Below are 9 crystals that contain silicon. For each, volume per atom and density were calculated with PBE+D3(BJ), using VASP.

| crystal | structure | volume per atom (Å³) | density (g/cm³) |
|---|---|---|---|
| FeSi | P2_13 | 10.66 | 6.54 |
| LaIrSi3 | I4mm | 17.66 | 7.81 |
| TiSi2 | Cmcm | 13.68 | 4.21 |
| Ni2Si | P6_3/mmc | 10.62 | 7.58 |
| SiO2 | R32 | 16.00 | 2.08 |
| CaSi2Se4 | P4/mmm | 22.16 | 4.41 |
| BaSi | Cmcm | 30.51 | 4.50 |
| SiO2 | P6_3mc | 9.48 | 3.51 |
| SiGe | R-3m | 21.36 | 3.92 |

No clear link between the volume per atom and the density appears here. Density is the mean atomic mass divided by the volume per atom. With mass in u and volume in Å³, multiply by 1.6605 to get g/cm³. BaSi has the largest volume per atom in the table, 30.51 Å³. The smallest volume per atom belongs to SiO2 (P6_3mc), with 9.48 Å³.